### Computed mean nearest-neighbour distance, estimated Vickers hardness and Debye temperature, crystals that contain indium

For 16 crystals that contain indium, the mean nearest-neighbour distance, estimated Vickers hardness and Debye temperature below were calculated with PET-OMat-S in UPET. Such calculations leave open whether every crystal here can be made. Some exist only on paper.

| crystal | structure | mean nearest-neighbour distance (Å) | estimated Vickers hardness (GPa) | elastic Debye temperature (K) |
|---|---|---|---|---|
| AlGaIn2SbAs3 | Pmm2 | 2.579 | 4.28 | 260.02 |
| In4Sb3As | P-43m | 2.778 | 2.81 | 189.15 |
| In3AsP2 | C222_1 | 2.599 | 4.49 | 271.91 |
| GaIn2P3 | Cmc2_1 | 2.450 | 5.58 | 328.83 |
| GaIn2Sb2As | I-4m2 | 2.707 | 3.33 | 212.29 |
| AlGa2In2As4P | Cm | 2.494 | 4.99 | 296.82 |
| Ga2InP3 | P3m1 | 2.409 | 6.02 | 358.52 |
| AlIn2Sb2As | P3m1 | 2.673 | 3.28 | 218.60 |
| AlIn3N4 | P-43m | 2.026 | 10.56 | 460.05 |
| AlGa4In3As8 | Pm | 2.519 | 4.85 | 282.99 |
| AlGaIn4N6 | Cm | 2.053 | 10.47 | 457.29 |
| AlGa2In2As5 | Cm | 2.519 | 4.83 | 284.43 |
| Al2Ga5InSb2P6 | Fmm2 | 2.450 | 5.73 | 347.96 |
| Ga4In2As3P3 | Cm | 2.453 | 5.52 | 317.49 |
| Al2Ga3InN6 | P31m | 1.947 | 15.60 | 634.80 |
| AlGaIn2As2P2 | Pmm2 | 2.479 | 5.12 | 311.73 |

The highest Debye temperature belongs to Al2Ga3InN6, at 634.80 K, and the lowest Debye temperature to In4Sb3As, at 189.15 K. Where the Debye temperature is higher, the mean nearest-neighbour distance tends to be smaller. An exception: In3AsP2 has a higher Debye temperature than AlGaIn2SbAs3 (271.91 K against 260.02 K), and still its mean nearest-neighbour distance of 2.599 Å is larger than that of AlGaIn2SbAs3, 2.579 Å. The mean Debye temperature is 517.38 K among the 3 crystals that contain nitrogen and 283.13 K among the rest.